Table of mean nearest-neighbour distance and surface energy for films with (100) faces

Calculated with PET-OMat-S in UPET, the mean nearest-neighbour distance and surface energy of 10 films with (100) faces are set out below.

\begin{tabular}{lrrrr}
\hline
crystal & crystal structure & film & mean nearest-neighbour distance (Å) & surface energy (J/m²) \\
\hline
InAu3(100) & Pmmn & 4.7 Å & 2.921 & 0.5 \\
YTiGe(100) & P4/nmm & 6.0 Å & 2.767 & 1.5 \\
AgInTe2(100) & P-42\_1m & 14.7 Å & 2.735 & -0.1 \\
V2Al5(100) & P4/mbm & 13.4 Å & 2.648 & 1.9 \\
TiAl2Cu(100) & Imm2 & 6.8 Å & 2.623 & 1.5 \\
WAs2(100) & C2/m & 16.0 Å & 2.572 & 1.1 \\
TiSi(100) & Pnma & 12.9 Å & 2.475 & 2.3 \\
Pt2SiGe(100) & Pmn2\_1 & 9.1 Å & 2.434 & 1.2 \\
HfNiSiGe(100) & Pmn2\_1 & 3.9 Å & 2.432 & 1.2 \\
Ga3Co(100) & P4\_2/mnm & 15.7 Å & 2.387 & 1.4 \\
\hline
\end{tabular}

At 2.921 Å, the mean nearest-neighbour distance of InAu3(100) is the largest in the table. The mean nearest-neighbour distance of Ga3Co(100), at 2.387 Å, is the smallest. In this table the surface energy and the mean nearest-neighbour distance show no clear relation.